I run PET-OMAD-S calculations in UPET for 18 crystals of space group R-3m, and the table shows the resulting Poisson's ratio, Debye temperature and Young's modulus.

| crystal | Poisson's ratio | elastic Debye temperature (K) | Young's modulus (GPa) |
|---|---|---|---|
| B6Bi | 0.20 | 643.19 | 272.27 |
| TiMo2B6 | 0.21 | 831.64 | 426.18 |
| Al4C3 | 0.23 | 871.10 | 260.06 |
| Zr3Ta2C5 | 0.23 | 589.85 | 398.74 |
| YSc3As4 | 0.24 | 377.25 | 128.15 |
| CsScSe2 | 0.25 | 246.16 | 63.51 |
| Ba2AsCl | 0.25 | 187.60 | 39.27 |
| Hf3Ge3N8 | 0.26 | 545.55 | 310.62 |
| Ge4TeS3 | 0.27 | 315.98 | 89.92 |
| Mg3ZnGe2O8 | 0.27 | 670.81 | 234.83 |
| LaHfN2 | 0.27 | 416.92 | 239.24 |
| Pb2NCl | 0.33 | 191.10 | 59.78 |
| HgPbTe2 | 0.38 | 121.68 | 32.07 |
| AuPd4 | 0.41 | 224.33 | 104.25 |
| Ni3O2 | 0.41 | 271.85 | 57.24 |
| AuPt | 0.42 | 184.37 | 109.23 |
| Zr2AlRh4Pb | 0.42 | 215.50 | 77.95 |
| AuSbS2 | 0.45 | 142.06 | 29.81 |

Crystals with a higher Poisson's ratio mostly have a lower Debye temperature, though not without exception. Mg3ZnGe2O8 and YSc3As4 go against this: Mg3ZnGe2O8 has the higher Poisson's ratio (0.27 against 0.24), yet its Debye temperature is higher, 670.81 K against 377.25 K.